Minimum direct gaps of crystals of two elements

Here we look at 14 crystals of two elements. Their minimum direct gaps were calculated with BLYP in VASP and are given in the table. The calculations start from structures that had already been relaxed with PBEsol. The mean atomic mass simply follows from each formula and does not come from the calculations.

| crystal | structure | mean atomic mass (u) | minimum direct gap (eV) |
|---|---|---|---|
| GeS | R3m | 52.34 | 0.31 |
| P2Se5 | Fdd2 | 65.26 | 0.54 |
| Si7Ge | Cm | 33.65 | 1.12 |
| CsSi | I4_1/acd | 80.50 | 1.17 |
| NiF2 | rutile | 32.23 | 1.43 |
| P2S5 | Fdd2 | 31.75 | 1.58 |
| AlP | wurtzite | 28.98 | 2.52 |
| Nb2O5 | C2/c | 37.97 | 2.79 |
| Ta2O5 | Cmmm | 63.13 | 2.85 |
| SiC | P6_3mc | 20.05 | 3.65 |
| ZrO2 | P2_1/c | 41.07 | 3.76 |
| HfO2 | rutile | 70.16 | 3.96 |
| ZrO2 | Pnma | 41.07 | 4.38 |
| P2O5 | Fdd2 | 20.28 | 5.46 |

Sorting by mean atomic mass leaves the minimum direct gap without a clear pattern. Among the crystals that contain oxygen, 6 in all, the mean minimum direct gap is 3.87 eV, while the remaining crystals average 1.54 eV. The minimum direct gap spans from 0.31 eV for GeS to 5.46 eV for P2O5.